For 7 crystals of space group Cmmm, the density of states near the Fermi level, degree of spin polarisation near the Fermi level and net spin moment per atom were calculated with PW91 using SIESTA. The results are tabulated below. The calculations used structures relaxed beforehand with PBEsol. The mean atomic masses were derived from the formulas alone.

| crystal | DOS within 0.2 eV of the Fermi level (states/eV per atom) | mean atomic mass (u) | degree of spin polarisation (%) | net moment per atom (μB) |
|---|---|---|---|---|
| NaMnCl4 | 0.24 | 36.62 | 100 | 0.7 |
| VSnO4 | 0.20 | 38.94 | 100 | 0.2 |
| Ni3Pd | 1.61 | 70.62 | 80 | 0.6 |
| NaMnH4 | 0.20 | 13.66 | 71 | 0.5 |
| Ni3Pt | 1.56 | 92.79 | 70 | 0.5 |
| FeNi3 | 1.00 | 57.98 | 70 | 1.2 |
| Mn2Ni5Pt | 0.90 | 74.80 | 5 | 1.2 |

A higher density of states near the Fermi level tended to go with a higher mean atomic mass. NaMnCl4 (density of states near the Fermi level 0.24 states/eV per atom, mean atomic mass 36.62 u) and VSnO4 (density of states near the Fermi level 0.20 states/eV per atom, mean atomic mass 38.94 u) did not fit: the crystal with the higher density of states near the Fermi level had the lower mean atomic mass. The 4 crystals that contain nickel had a mean density of states near the Fermi level of 1.27 states/eV per atom. The others had a mean of 0.21 states/eV per atom.